This table gathers the change in volume per atom, density of states near the Fermi level and distance to the site's neighbours of 7 point defects in crystals that contain cobalt, all computed at the r2SCAN+rVV10 level with VASP.

| crystal | crystal structure | defect | change in volume (%) | DOS within 0.4 eV of the Fermi level (states/eV per atom) | mean distance to neighbours (Å) |
|---|---|---|---|---|---|
| CoB | Pnma | 25% Fe | 1.6 | 0.40 | 2.1254 |
| Co4NiSi10 | C2/m | 25% Pt | 4.9 | 0.21 | 2.4665 |
| FeCo5 | P-6m2 | 20% Ni | -0.1 | 0.71 | 2.4750 |
| CoNi2PtSi4 | Pm | 25% Ga | 2.6 | 0.33 | 2.4961 |
| Fe3Co2Ni7 | Pmm2 | 14.3% Pt | 4.5 | 0.58 | 2.5663 |
| FeCoNiPt | P2/m | 25% Zn | 0.4 | 0.74 | 2.6173 |
| CoNiRu | P3m1 | 25% Au | 2.9 | 1.06 | 2.6267 |

A higher density of states near the Fermi level usually goes along with a larger distance to the site's neighbours, although the pattern is not strict. The tendency does not hold everywhere. For CoB with 25% Fe, the density of states near the Fermi level is 0.40 states/eV per atom, above the 0.21 states/eV per atom of Co4NiSi10 with 25% Pt, but the distance to the site's neighbours of CoB with 25% Fe, 2.1254 Å, is smaller than that of Co4NiSi10 with 25% Pt, 2.4665 Å.